## Results for crystals that contain magnesium, formation energy, minimum direct gap and mean nearest-neighbour distance

For 6 crystals that contain magnesium, the formation energy, minimum direct gap and mean nearest-neighbour distance were computed with RPBE in SIESTA. The table shows them.

| crystal | formation energy (eV/atom) | minimum direct gap (eV) | mean nearest-neighbour distance (Å) |
|---|---|---|---|
| Mg2SiO4 (spinel) | -2.56 | 4.4 | 1.815 |
| Mg3ZnO4 (Cmmm) | -2.40 | 3.1 | 2.155 |
| Mg2HgS3 (P6_3mc) | -1.13 | 1.4 | 2.523 |
| Mg2GeSe3 (P-3m1) | -0.91 | 1.4 | 2.825 |
| Mg2HgSe3 (P-3m1) | -0.93 | 0.9 | 2.830 |
| Mg2PbSe3 (P-3m1) | -1.03 | 1.4 | 2.878 |

- The mean nearest-neighbour distance ranges from 1.815 Å for Mg2SiO4 to 2.878 Å for Mg2PbSe3.
- Crystals with a larger mean nearest-neighbour distance mostly have a smaller minimum direct gap, though not without exceptions.
- Not every pair follows the tendency. Mg2PbSe3 has a larger mean nearest-neighbour distance than Mg2HgSe3 (2.878 Å against 2.830 Å), yet its minimum direct gap of 1.4 eV is larger than the 0.9 eV of Mg2HgSe3.